In this section we look at 7 crystals of three elements, whose net spin moments per atom were calculated with LDA+U in VASP and are given in the table below. The crystal structures used here had been relaxed beforehand with rVV10. Unlike the other columns, the mean atomic mass is not calculated but simply read off from the formula.

```
crystal         net moment per atom (μB)  mean atomic mass (u)
NiPS3 (C2/m)                         0.0                 37.17
Hf3VS8 (P-3m1)                       0.1                 70.24
TiAlI6 (R3)                          0.1                104.53
CdNiCl4 (C2/m)                       0.3                 52.15
TiCrI6 (R3)                          0.5                107.66
TiFeI6 (R3)                          0.5                108.14
FeClO (Pmmn)                         1.7                 35.76
```

The net spin moment per atom ranges from 0.0 μB for NiPS3 up to 1.7 μB for FeClO. The net spin moment per atom does not appear to follow the mean atomic mass in any clear way across this table.